### Table of maximum shift of a host atom, gap between filled and empty levels and outward shift of the neighbours for oxygen vacancies

VASP was used to calculate maximum shift of a host atom, gap between filled and empty levels and outward shift of the neighbours at the r2SCAN level for 12 oxygen vacancies, and the table reports the values obtained.

| crystal | crystal structure | defect | max. shift of a host atom (Å) | gap between filled and empty levels (eV) | mean outward shift of neighbours (Å) |
|---|---|---|---|---|---|
| Al3GaO6 | R3 | O vacancy (site 2 of 2), cell of 39 atoms | 0.516 | 4.35 | −0.07 |
| Mg4SiGeO8 | P3m1 | O vacancy (site 3 of 4), cell of 27 atoms | 0.132 | 3.43 | −0.13 |
| Mg4ZnO5 | C2/m | O vacancy (next to 4 Mg and 2 Zn), cell of 29 atoms | 0.328 | 3.41 | −0.05 |
| ScAlO3 | R32 | O vacancy (next to 2 Al), cell of 39 atoms | 0.035 | 2.12 | 0.03 |
| BiSbO4 | Cmmm | O vacancy (2-fold site), cell of 23 atoms | 0.486 | 1.87 | 0.16 |
| SrSiO3 | cubic perovskite | O vacancy, cell of 39 atoms | 0.041 | 1.60 | 0.04 |
| ZrHf2GeO8 | I-42m | O vacancy (3-fold site), cell of 23 atoms | 0.137 | 1.58 | −0.04 |
| HfO2 | P4_2/mnm | O vacancy, cell of 23 atoms | 0.049 | 1.47 | −0.02 |
| Rb3CuO2 | P2_1/c | O vacancy (6-fold site), cell of 23 atoms | 0.196 | 1.22 | −0.06 |
| GeSn3O8 | Pmmm | O vacancy (site 3 of 4), cell of 23 atoms | 0.306 | 1.17 | −0.06 |
| ZnCdO2 | P3m1 | O vacancy (next to 1 Cd and 3 Zn), cell of 31 atoms | 0.468 | 0.89 | −0.09 |
| BaMo2Se2O11 | Cmc2_1 | O vacancy (site 2 of 6), cell of 31 atoms | 0.237 | 0.55 | 0.16 |

No clear relation between maximum shift of a host atom and outward shift of the neighbours is seen in this table. Mean outward shift of the neighbours: −0.08 Å for the 3 crystals that contain germanium, 0.01 Å for the remaining crystals.